### Results for films with (11-20) faces: band gap and ionisation energy

Below are the band gap and ionisation energy of 6 films with (11-20) faces. None of these values is measured: each was calculated with LDA, using GPAW 26.7.0. Each crystal structure was first relaxed with r2SCAN, and the calculations were then performed on the relaxed structures.

```
crystal        crystal structure              film  band gap (eV)  ionisation energy (eV)
Si3Sn(11-20)                P3m1  10.0 Å, H-capped           1.05                    4.68
Si5Sn(11-20)                P3m1   7.9 Å, H-capped           1.09                    4.80
Ga2AsN(11-20)                R3m             5.4 Å           0.31                    5.16
AlBN2(11-20)                P3m1             7.1 Å           2.53                    5.27
YTlS2(11-20)                R-3m             4.0 Å           2.32                    5.71
MgO(11-20)              wurtzite             6.6 Å           3.02                    6.01
```

At the top of the range for ionisation energy is MgO(11-20), with 6.01 eV. At the bottom is Si3Sn(11-20), with 4.68 eV. If the crystals are compared in pairs, the one with the larger band gap usually also has the higher ionisation energy. The trend does not hold everywhere. Compare Si3Sn(11-20) and Ga2AsN(11-20), with a band gap of 1.05 eV and 0.31 eV respectively. Although Si3Sn(11-20) has the larger band gap, its ionisation energy of 4.68 eV is lower than the 5.16 eV found for Ga2AsN(11-20).